**Calculated density and minimum optical phonon frequency of crystals that contain nitrogen**

Listed here are 7 crystals that contain nitrogen together with their density and minimum optical phonon frequency, each obtained from a PBE+D3 calculation in Quantum ESPRESSO.

```
crystal         density (g/cm³)  min. optical phonon at Γ (cm⁻¹)
Ca3AsN (Pm-3m)            3.307                             91.0
Ca3BiN (Pm-3m)            4.972                             95.7
Ca3PN (Pm-3m)             2.683                             95.9
Al4P3N (P-43m)            2.558                            152.5
AlN (P6_3/mmc)            3.457                            217.7
B4P3N (P-43m)             3.091                            335.6
BC2N (Pmm2)               3.450                            703.5
```

In this table, the minimum optical phonon frequency and the density show no clear relation to each other. Among the 3 crystals that contain phosphorus, the density averages 2.777 g/cm³, while the others average 3.796 g/cm³.